I computed density of states near the Fermi level and substitution energy for 8 hafnium-doped crystals that contain nitrogen with PBE, using CP2K. The results are in the table.

| crystal | crystal structure | defect | DOS within 0.4 eV of the Fermi level (states/eV per atom) | substitution energy (eV) |
|---|---|---|---|---|
| TiN | rock salt | Hf-doped, cell of 32 atoms | 0.403 | -0.1 |
| Ta2NbN3 | P-6 | Hf-doped, cell of 36 atoms | 0.101 | -1.6 |
| ZrTi2N3 | P-3m1 | Hf-doped, cell of 24 atoms | 0.384 | -0.3 |
| Nb5C2N3 | Cm | Hf-doped, cell of 30 atoms | 0.480 | 0.0 |
| Zr2N | P4_2/mnm | Hf-doped, cell of 24 atoms | 0.502 | -0.1 |
| Zr2TiN3 | I4/mmm | Hf-doped, cell of 30 atoms | 0.389 | -0.3 |
| NbW2CN2 | P3m1 | Hf-doped, cell of 24 atoms | 0.239 | -0.7 |
| NbWCN | P3m1 | Hf-doped, cell of 36 atoms | 0.310 | -2.2 |

Crystals with a higher density of states near the Fermi level mostly have a higher substitution energy too. One exception: Hf-doped Zr2N has a higher density of states near the Fermi level than Hf-doped Nb5C2N3, 0.502 states/eV per atom against 0.480 states/eV per atom, but its substitution energy is lower, -0.1 eV against 0.0 eV. The energies assume neutral defects. Atoms added or removed come from or go to the pure elements.